Here you find 7 crystals of space group I4/mcm that contain tin with their formation energy, density and lattice parameter a, each calculated with PBEsol in the unnamed code.

| crystal | formation energy (eV/atom) | density (g/cm³) | a (Å) |
|---|---|---|---|
| Ba3SnO5 | -2.38 | 6.284 | 7.229 |
| CuSn2 | 0.00 | 8.189 | 6.656 |
| CoSn2 | -0.14 | 9.249 | 6.278 |
| RuSn2 | -0.19 | 9.745 | 6.356 |
| TaSn2 | -0.06 | 10.624 | 6.889 |
| Th2Sn | -0.46 | 10.765 | 7.617 |
| Au2Sn | -0.09 | 13.601 | 5.462 |

Au2Sn has the highest density in the table, 13.601 g/cm³, and Ba3SnO5 has the lowest, 6.284 g/cm³. The density goes up and down with no clear dependence on the lattice parameter a.